**Table of formation energy and band gap for crystals of space group P-6m2 that contain oxygen**

My calculations with PBE in Quantum ESPRESSO 7.5 gave the formation energy and band gap of the 6 crystals of space group P-6m2 that contain oxygen shown in the table. The mean atomic mass follows from the formula of each crystal and was not obtained from the calculations.

```json
[
  {"crystal": "Y2GaInO6", "mean atomic mass (u)": 45.83, "formation energy (eV/atom)": -2.6009, "band gap (eV)": 2.2},
  {"crystal": "ScAlIn2O6", "mean atomic mass (u)": 39.76, "formation energy (eV/atom)": -2.3547, "band gap (eV)": 2.1},
  {"crystal": "KMg4AsO3", "mean atomic mass (u)": 28.80, "formation energy (eV/atom)": -1.6720, "band gap (eV)": 1.3},
  {"crystal": "Na2LiSbO4", "mean atomic mass (u)": 29.83, "formation energy (eV/atom)": -1.2729, "band gap (eV)": 0.0},
  {"crystal": "Na2LiAsO4", "mean atomic mass (u)": 23.98, "formation energy (eV/atom)": -1.2359, "band gap (eV)": 0.0},
  {"crystal": "Na2LiBiO4", "mean atomic mass (u)": 40.74, "formation energy (eV/atom)": -1.0484, "band gap (eV)": 0.0}
]
```

There is a rough trend in the table. The crystals with a larger band gap usually have a lower formation energy. The mean band gap is 0.0 eV among the 3 crystals that contain sodium and 1.9 eV among those that do not.